This table covers 7 crystals of space group C222_1 that contain arsenic and gives formation energy, band gap, lattice parameter a and lattice parameter b for each. The values come from PBE calculations run in VASP.

| crystal | formation energy (eV/atom) | band gap (eV) | a (Å) | b (Å) |
|---|---|---|---|---|
| GaIn2As3 | -0.267 | 0.000 | 6.06 | 18.09 |
| Al3SbAs2 | -0.360 | 1.283 | 5.90 | 17.65 |
| AlGa2As3 | -0.393 | 0.684 | 5.74 | 17.23 |
| Al3As2P | -0.532 | 1.490 | 5.66 | 16.96 |
| Ga3AsP2 | -0.393 | 1.088 | 5.58 | 16.74 |
| AlGaBAs3 | -0.182 | 1.122 | 5.48 | 16.14 |
| AlGa2AsPN | -0.432 | 0.698 | 5.29 | 15.34 |

At the top for lattice parameter a stands GaIn2As3, with 6.06 Å. At the bottom stands AlGa2AsPN, with 5.29 Å. Without exception, a crystal that ranks above another in lattice parameter a also ranks above it in lattice parameter b. The 3 crystals that contain phosphorus have a mean lattice parameter a of 5.51 Å. The others average 5.79 Å.